### Crystals of space group C2/m: band gap and effective electron mass

Using VASP 6.6.1 and r2SCAN, the band gap and effective electron mass were calculated for 6 crystals of space group C2/m. The results are tabulated below. The geometries were taken from an earlier relaxation performed with r2SCAN+rVV10. Of the quantities listed, the mean atomic mass is the one determined by the formula and not by the calculations.

```
crystal     band gap (eV)  mean atomic mass (u)  electron mass (mₑ)
Ge2OF2               3.47                 39.85                 1.3
Sn2OF2               2.60                 58.28                 0.8
Pb2OF2               3.16                 93.68                 0.6
GeSnSb4Te8           0.34                121.37                 0.1
SnBiSbTe4            0.56                137.12                 0.2
GeSnBi4Te8           0.74                146.29                 0.1
```

The effective electron masses and mean atomic masses broadly run against each other: where the effective electron mass is larger, the mean atomic mass is mostly lower. SnBiSbTe4 and GeSnSb4Te8 run counter to this tendency. SnBiSbTe4 has the larger effective electron mass of the two, 0.2 mₑ against 0.1 mₑ, but a higher mean atomic mass, 137.12 u against 121.37 u. In the sequence Ge2OF2 1.3 mₑ, Sn2OF2 0.8 mₑ, Pb2OF2 0.6 mₑ, where a single element descends its group, each step reduces the effective electron mass.